Crystals that contain tin: Drude plasma energy, basal-plane product of resistivity and mean free path and volume per atom

Unnamed-code calculations with PBEsol gave the Drude plasma energy, basal-plane product of resistivity and mean free path and volume per atom of the 12 crystals that contain tin in the table.

\begin{tabular}{lrrr}
\hline
crystal & Drude plasma energy (eV) & basal-plane product of resistivity and mean free path (×10⁻¹⁶ Ω m²) & volume per atom (Å³) \\
\hline
YZnSn (P6\_3/mmc) & 4.2 & 20.050 & 21.72 \\
In2Ni2SnSb (P-4m2) & 4.8 & 13.567 & 19.62 \\
AuPd2SnSb (P3m1) & 5.4 & 12.405 & 19.38 \\
NiAuSn4 (P4/mmm) & 6.6 & 10.612 & 22.31 \\
AgAuPd2Sn (P3m1) & 6.3 & 9.951 & 18.39 \\
AuSn2 (R-3m) & 7.4 & 9.578 & 24.68 \\
CuAuSn (R-3m) & 7.1 & 9.464 & 18.71 \\
NiAgSn2 (P-3m1) & 6.4 & 9.331 & 19.32 \\
AgSn2 (R-3m) & 8.3 & 8.526 & 24.80 \\
AgPd2Sn (P4/mmm) & 6.6 & 8.128 & 16.43 \\
NiPdSn2 (P-3m1) & 6.9 & 7.433 & 18.22 \\
CuSn3 (P4/mmm) & 9.2 & 7.392 & 22.17 \\
\hline
\end{tabular}

On the whole, the basal-plane product of resistivity and mean free path is smaller for crystals whose Drude plasma energy is higher. Not every pair fits. Although the Drude plasma energy of AuSn2 is higher than that of AgPd2Sn (7.4 eV, 6.6 eV), its basal-plane product of resistivity and mean free path, 9.578 ×10⁻¹⁶ Ω m², is larger than the 8.128 ×10⁻¹⁶ Ω m² of AgPd2Sn. Of all entries, YZnSn reaches the largest basal-plane product of resistivity and mean free path, 20.050 ×10⁻¹⁶ Ω m², while CuSn3 has the smallest basal-plane product of resistivity and mean free path, 7.392 ×10⁻¹⁶ Ω m².